Calculated minimum optical phonon frequency and lattice parameter a for crystals of space group Pm-3m

For 9 crystals of space group Pm-3m we calculated the minimum optical phonon frequency and lattice parameter a with vdW-DF-C09 in SIESTA, and the table collects the results. Keep in mind that the mean atomic mass comes from the formula, not from the calculations.

```
crystal	mean atomic mass (u)	min. optical phonon at Γ (cm⁻¹)	a (Å)
Ti3NiSi8	35.6	-79.00	5.833
NiRu3Si8	48.9	-85.70	5.615
Ca3SbAs	63.4	-52.49	5.412
Sr3SiO	61.4	73.27	4.991
MgSc3O	35.0	204.40	4.452
Sc3ZnO	43.2	161.20	4.309
Sc3CuO	42.9	117.08	4.285
Ti3NbN4	36.6	203.67	4.270
SrB6	21.8	168.71	4.209
```

Of all the crystals here, MgSc3O has the highest minimum optical phonon frequency, at 204.40 cm⁻¹, and NiRu3Si8 has the lowest, at -85.70 cm⁻¹. Roughly speaking, the crystals with the larger lattice parameter a are the ones with the lower minimum optical phonon frequency, though there are exceptions. One pair that breaks the pattern is MgSc3O and Sc3CuO. The lattice parameter a of MgSc3O is 4.452 Å and that of Sc3CuO is 4.285 Å, yet the minimum optical phonon frequency of MgSc3O, 204.40 cm⁻¹, is higher than the 117.08 cm⁻¹ of Sc3CuO. Group the crystals into those that contain silicon, 3 of them, and the others. The mean minimum optical phonon frequency is -30.48 cm⁻¹ for the first group and 133.76 cm⁻¹ for the second. Look at the signs first. Imaginary phonon frequencies get printed as negative numbers, so a minus sign in this table means the crystal isn't stable in this arrangement.